The table covers 10 crystals that contain arsenic. Its columns give the volume per atom and density, as calculated with rev-vdW-DF2 in VASP. The mean atomic mass was not computed in the calculations. It is derived from the formula.

```
crystal	volume per atom (Å³)	density (g/cm³)	mean atomic mass (u)
InBSbAs (R3m)	21.6	6.207	80.6
BiAs3Te4Se2 (R3m)	27.8	6.574	110.2
VPbAsN (P3m1)	18.8	7.683	86.8
AlB2As3 (Fmm2)	21.5	3.519	45.6
GeSn3AsS2Cl (Pm)	25.0	5.008	75.4
InAuAsCl (P3m1)	29.7	5.910	105.5
SbAs (Cmc2_1)	26.7	6.122	98.3
Ni2As3P2F3 (Cm)	19.5	3.936	46.1
GeAs2Te3S (R3m)	25.7	5.879	91.0
B6AsN5 (P-62m)	10.3	2.823	17.5
```

The volume per atom and the mean atomic mass tend to rise together. A larger volume per atom usually goes with a higher mean atomic mass. AlB2As3 goes against this tendency when set beside VPbAsN. Its volume per atom is larger (21.5 Å³ against 18.8 Å³). Its mean atomic mass is lower (45.6 u against 86.8 u). Averaged over the 3 crystals that contain boron, the volume per atom is 17.8 Å³. Averaged over the others, it is 24.7 Å³.